### Computed values of substitution energy, change in volume per atom and distance to the site's neighbours for point defects in crystals that contain tin

I used UPET 0.3.1 with PET-MAD-S 1.6 to calculate the substitution energy, change in volume per atom and distance to the site's neighbours of 12 point defects in crystals that contain tin. The table collects the results.

\begin{tabular}{lrrrrr}
\hline
crystal & crystal structure & defect & substitution energy (eV) & change in volume (\%) & mean distance to neighbours (Å) \\
\hline
Ba3SnO & Pm-3m & P-doped, cell of 35 atoms & -0.19 & -1.411 & 3.826 \\
Sn4Pb2Te3Se3 & P2/m & Ga-doped, cell of 24 atoms & 0.66 & -1.870 & 3.144 \\
Mg6HgSn & P4/mmm & Zn-doped, cell of 32 atoms & 0.61 & -1.127 & 3.070 \\
ThPdSn & half-Heusler & La-doped, cell of 24 atoms & 0.02 & 0.284 & 2.987 \\
Ag2HgSnTe2Se2 & Fmm2 & Cd-doped, cell of 32 atoms & -0.87 & -0.126 & 2.771 \\
SnPb2TeSe2 & C2/m & Al-doped, cell of 30 atoms & -0.06 & -1.702 & 2.753 \\
SiGe3Sn2 & P3m1 & Sb-doped, cell of 24 atoms & 0.42 & 2.300 & 2.741 \\
Sn & P6\_3/mmc & P-doped, cell of 36 atoms & 0.44 & -1.147 & 2.693 \\
Cu2ZnSnS4 & I-42m & Cd-doped, cell of 40 atoms & -0.05 & 2.041 & 2.517 \\
Si4Ge5Sn & I-4m2 & Al-doped, cell of 30 atoms & -0.12 & 0.648 & 2.464 \\
Si7Sn & P-43m & Ga-doped, cell of 32 atoms & 0.03 & 0.555 & 2.425 \\
Si6GeSn & P-42m & P-doped, cell of 32 atoms & 0.15 & -0.931 & 2.360 \\
\hline
\end{tabular}

The substitution energy of Ga-doped Sn4Pb2Te3Se3, 0.66 eV, is the highest in the table, and that of Cd-doped Ag2HgSnTe2Se2, -0.87 eV, is the lowest. Knowing the change in volume per atom of a crystal in this table tells little about its substitution energy.

For the neutral defects listed, the energies are relative to the pure elements, with which atoms are exchanged.